# The elastic constant C13, elastic constant C33 and density of crystals that contain cadmium

The elastic constant C13, elastic constant C33 and density of 16 crystals that contain cadmium are shown below. They were computed with UPET at the PET-MAD-S 1.6 level.

```
crystal             C13 (GPa)  C33 (GPa)  density (g/cm³)
Cd3Br4F2 (I4/mmm)       11.78      105.2            4.265
Mg2Cd2Te3Se (R3m)       26.14       65.0            4.665
Mg3Cd3Te5Se (P3m1)      26.65       63.3            4.675
Cd2HgTe3 (P3m1)         26.96       59.4            6.335
Cd5HgTe3S3 (P3m1)       32.07       75.9            5.697
Zn2Cd2HgSe5 (P3m1)      35.48       98.1            5.952
CdTe (P3_121)           36.10       71.5            6.352
Sr2CdSe2F2 (P-4m2)      37.00       81.9            5.124
Cd3P2 (P-3m1)           43.11       95.1            6.185
MgZnCd2S4 (P3m1)        43.20      109.8            3.962
Cd5TeS4 (R-3m)          53.31      118.2            6.290
Mg2ZnCdS4 (I-42m)       55.03       77.8            3.279
Zn3Cd2SeS4 (I-4m2)      56.02       89.9            4.673
CdMoSiO6 (P312)         79.70      158.6            5.490
MgCdSn2O6 (R3)          87.62      197.1            6.466
HfCd2GeO6 (R3)          98.74      197.1            7.811
```

Crystals with a higher elastic constant C33 mostly have a higher elastic constant C13 as well. Cd3Br4F2 goes against this tendency when set beside CdTe. Its elastic constant C33 is higher (105.2 GPa against 71.5 GPa). Its elastic constant C13 is lower (11.78 GPa against 36.10 GPa). The table holds 3 crystals that contain oxygen. The mean elastic constant C13 is 88.69 GPa for these and 37.14 GPa for the rest.